Below are 18 crystals of three elements. We calculated their band gaps with r2SCAN+rVV10, using the unnamed plane-wave code. The mean atomic mass does not come from the calculations. You can get it from the formula alone.

| crystal | structure | mean atomic mass (u) | band gap (eV) |
|---|---|---|---|
| AgSbTe2 | R-3m | 121.21 | 0.0 |
| CuInS2 | chalcopyrite | 60.62 | 0.4 |
| GeSb4Te7 | P-3m1 | 121.07 | 0.4 |
| CsSnI3 | P4/mbm | 126.46 | 0.5 |
| CsSnBr3 | Pm-3m | 98.27 | 0.5 |
| K2NiO2 | I4/mmm | 33.78 | 1.5 |
| CsPbI3 | cubic perovskite | 144.16 | 1.6 |
| NaNbO3 | P4/mbm | 32.78 | 2.1 |
| SrSnO3 | Pm-3m | 50.87 | 2.3 |
| SrSnO3 | I4/mcm | 50.87 | 2.7 |
| PbZrO3 | Amm2 | 69.28 | 3.1 |
| ZnWO4 | P2/c | 52.20 | 3.3 |
| SrZrO3 | cubic perovskite | 45.37 | 3.9 |
| LaGaO3 | Imma | 51.33 | 4.2 |
| LiNbO3 | R-3 | 29.57 | 4.4 |
| NH4Br | P4/nmm | 16.32 | 4.9 |
| LiGaO2 | R-3m | 27.17 | 4.9 |
| ScOF | P4/nmm | 26.65 | 4.9 |

As a rule, a larger band gap comes with a lower mean atomic mass. There may be exceptions. Not all crystals follow it. PbZrO3 has a larger band gap than K2NiO2, 3.1 eV versus 1.5 eV. Its mean atomic mass, however, is higher: 69.28 u versus 33.78 u. The mean band gap is 3.4 eV for the 11 crystals that contain oxygen. It is 1.2 eV for the remaining crystals.